Crystals that contain aluminium: volume per atom, formation energy, density of states near the Fermi level and density

We calculate the volume per atom, formation energy, density of states near the Fermi level and density of 10 crystals that contain aluminium. We use PBE and run the calculations in Quantum ESPRESSO. The table below shows the results.

| crystal | volume per atom (Å³) | formation energy (eV/atom) | DOS within 0.2 eV of the Fermi level (states/eV per atom) | density (g/cm³) |
|---|---|---|---|---|
| Al3SbAsP3 (Pmm2) | 23.906 | -0.2513 | 0.2 | 3.217 |
| TiAl3 (Cu3Au type) | 15.737 | -0.3755 | 0.6 | 3.398 |
| AlSbAsP (R3m) | 26.968 | -0.0882 | 0.3 | 3.920 |
| AlAs (rock salt) | 18.693 | -0.2082 | 0.4 | 4.526 |
| Y2TiAlO6 (P4/mmm) | 11.048 | -3.0389 | 0.3 | 5.240 |
| Y2TiAlO6 (Fm-3m) | 11.012 | -3.0277 | 0.4 | 5.257 |
| Al3CoAg (R3m) | 15.339 | 0.0467 | 0.7 | 5.364 |
| AlIn3AsP3 (Pmmm) | 20.771 | -0.0555 | 0.5 | 5.389 |
| Al2CoCu (R3m) | 13.433 | -0.0049 | 0.8 | 5.453 |
| AlAuN2 (R3m) | 12.694 | 0.2293 | 0.6 | 8.240 |

Crystals with a higher density mostly have a higher density of states near the Fermi level as well. An exception is Y2TiAlO6 (P4/mmm) against TiAl3. Its density is higher (5.240 g/cm³ against 3.398 g/cm³), yet its density of states near the Fermi level is lower (0.3 states/eV per atom against 0.6 states/eV per atom). The density of AlAuN2 is 8.240 g/cm³. This is the highest value here. The lowest value belongs to Al3SbAsP3, at 3.217 g/cm³.